Here are 8 point defects in crystals that contain phosphorus. The columns show gap between filled and empty levels and maximum atomic spin moment. These are calculated values. The method is PBE, and the program is VASP 6.6.1.

```
crystal   crystal structure                                            defect  gap between filled and empty levels (eV)  max. spin moment of an atom (μB)
Ga4InP5                Imm2        Ga vacancy (site 1 of 2), cell of 29 atoms                                      0.00                              0.15
Ga4AsP3               P-4m2         P vacancy (site 2 of 2), cell of 31 atoms                                      0.00                              0.07
As4P3Br3                  –  P vacancy (site 2 of 3), sheet, cell of 29 atoms                                      0.14                              0.15
FePCl                Pmn2_1                 Fe interstitial, cell of 25 atoms                                      0.28                              1.40
Li5VP2O9             I4/mcm                Li-on-P antisite, cell of 34 atoms                                      0.35                              0.94
NaLi2PS4                I-4                        As-doped, cell of 32 atoms                                      0.46                              0.34
LaPO4              I4_1/amd                         N-doped, cell of 36 atoms                                      0.55                              0.52
KCrP2S7                  C2                                          14.3% As                                      0.74                              2.62
```

The gap between filled and empty levels and the maximum atomic spin moment tend to rise together. A larger gap between filled and empty levels usually comes with a larger maximum atomic spin moment. Some crystals may not follow. As-doped NaLi2PS4 and the Fe interstitial in FePCl break this trend. As-doped NaLi2PS4 has the larger gap between filled and empty levels of the two, 0.46 eV against 0.28 eV. Yet its maximum atomic spin moment is smaller: 0.34 μB against 1.40 μB.